**Computed distance to the site's neighbours and change in volume per atom of point defects in crystals that contain barium**

Here we have 9 point defects in crystals that contain barium, and the table gives their distance to the site's neighbours and change in volume per atom as we calculate them with MACE-MPA-0 in MACE 0.3.16.

| crystal | crystal structure | defect | mean distance to neighbours (Å) | change in volume (%) |
|---|---|---|---|---|
| BaTiO3 | Amm2 | Sr-doped, cell of 30 atoms | 2.84 | -1.5 |
| BaAg5 | P6/mmm | 10% Zn, −0.8% biaxial strain in the (0001) plane | 2.86 | -1.2 |
| BaI2 | P-62m | S-doped, cell of 27 atoms | 3.08 | -0.9 |
| Ba2ZrO4 | I4/mmm | Sr-doped, cell of 35 atoms | 2.86 | -0.8 |
| BaAu5 | P6/mmm | Sr-doped, cell of 36 atoms | 3.58 | -0.7 |
| Ba2HfTiO6 | Fm-3m | Rb-doped, cell of 40 atoms | 2.95 | -0.2 |
| BaSi2 | Pnma | 3.12% Cl | 3.15 | 0.7 |
| BaPt5 | P6/mmm | 6.67% Ag | 2.78 | 0.8 |
| Ba2SrTi3O9 | Pmm2 | 8.33% Ta | 1.99 | 1.0 |

Of all these crystals, Ba2SrTi3O9 with 8.33% Ta shows the smallest distance to the site's neighbours at 1.99 Å, while Sr-doped BaAu5 reaches 3.58 Å, the largest distance to the site's neighbours here. In this table, distance to the site's neighbours and change in volume per atom don't track each other in any clear way. Group the 3 crystals that contain titanium together, and their mean distance to the site's neighbours comes to 2.59 Å. The rest come to 3.05 Å.